Longitudinal speed of sound, elastic constant C33, elastic constant C44 and maximum zone-centre phonon frequency without LO shift for a set of crystals of space group P-6m2

The values in the table come from PET-OMat-S calculations in UPET and give the longitudinal speed of sound, elastic constant C33, elastic constant C44 and maximum zone-centre phonon frequency without LO shift of 14 crystals of space group P-6m2.

```json
[
  {"crystal": "CrMoCN", "longitudinal speed of sound (km/s)": 8.957, "C33 (GPa)": 815, "C44 (GPa)": 229.8, "max. phonon at Γ, no LO shift (cm⁻¹)": 712.9},
  {"crystal": "Ta4VN5", "longitudinal speed of sound (km/s)": 6.792, "C33 (GPa)": 755, "C44 (GPa)": 175.1, "max. phonon at Γ, no LO shift (cm⁻¹)": 614.2},
  {"crystal": "V2PSe", "longitudinal speed of sound (km/s)": 6.536, "C33 (GPa)": 265, "C44 (GPa)": 159.0, "max. phonon at Γ, no LO shift (cm⁻¹)": 363.6},
  {"crystal": "TaW2N3", "longitudinal speed of sound (km/s)": 5.905, "C33 (GPa)": 562, "C44 (GPa)": 107.2, "max. phonon at Γ, no LO shift (cm⁻¹)": 484.9},
  {"crystal": "Y2NiSi3", "longitudinal speed of sound (km/s)": 5.647, "C33 (GPa)": 123, "C44 (GPa)": 61.0, "max. phonon at Γ, no LO shift (cm⁻¹)": 440.0},
  {"crystal": "LaAlGa", "longitudinal speed of sound (km/s)": 4.910, "C33 (GPa)": 85, "C44 (GPa)": 54.4, "max. phonon at Γ, no LO shift (cm⁻¹)": 318.0},
  {"crystal": "Ni2CuPt", "longitudinal speed of sound (km/s)": 4.832, "C33 (GPa)": 300, "C44 (GPa)": 53.2, "max. phonon at Γ, no LO shift (cm⁻¹)": 263.1},
  {"crystal": "Co2CuAg", "longitudinal speed of sound (km/s)": 4.800, "C33 (GPa)": 233, "C44 (GPa)": 40.5, "max. phonon at Γ, no LO shift (cm⁻¹)": 248.8},
  {"crystal": "Mg4As2Te", "longitudinal speed of sound (km/s)": 4.086, "C33 (GPa)": 60, "C44 (GPa)": 3.7, "max. phonon at Γ, no LO shift (cm⁻¹)": 412.4},
  {"crystal": "InCu2Sb", "longitudinal speed of sound (km/s)": 3.926, "C33 (GPa)": 113, "C44 (GPa)": 41.1, "max. phonon at Γ, no LO shift (cm⁻¹)": 221.6},
  {"crystal": "Cr2BiSb", "longitudinal speed of sound (km/s)": 3.764, "C33 (GPa)": 92, "C44 (GPa)": 65.6, "max. phonon at Γ, no LO shift (cm⁻¹)": 229.3},
  {"crystal": "LiCe2ZnIn2", "longitudinal speed of sound (km/s)": 3.569, "C33 (GPa)": 78, "C44 (GPa)": 33.7, "max. phonon at Γ, no LO shift (cm⁻¹)": 325.8},
  {"crystal": "Al2AgPdSn2", "longitudinal speed of sound (km/s)": 3.448, "C33 (GPa)": 69, "C44 (GPa)": 8.8, "max. phonon at Γ, no LO shift (cm⁻¹)": 264.1},
  {"crystal": "RbTl6Au4", "longitudinal speed of sound (km/s)": 1.926, "C33 (GPa)": 37, "C44 (GPa)": 8.0, "max. phonon at Γ, no LO shift (cm⁻¹)": 87.9}
]
```

The table shows a general tendency for the maximum zone-centre phonon frequency without LO shift to increase along with the longitudinal speed of sound, although not in every case. The tendency does not hold for Co2CuAg and LiCe2ZnIn2. With 4.800 km/s against 3.569 km/s, Co2CuAg has the higher longitudinal speed of sound, yet its maximum zone-centre phonon frequency without LO shift is lower: 248.8 cm⁻¹ against 325.8 cm⁻¹. The maximum zone-centre phonon frequency without LO shift ranges from 87.9 cm⁻¹ for RbTl6Au4 to 712.9 cm⁻¹ for CrMoCN. Of the crystals in the table, 3 contain nitrogen. Their mean maximum zone-centre phonon frequency without LO shift is 604.0 cm⁻¹, that of the others 288.6 cm⁻¹. Calculations of this kind do not show whether all of these crystals can be made, and some of them exist only on paper.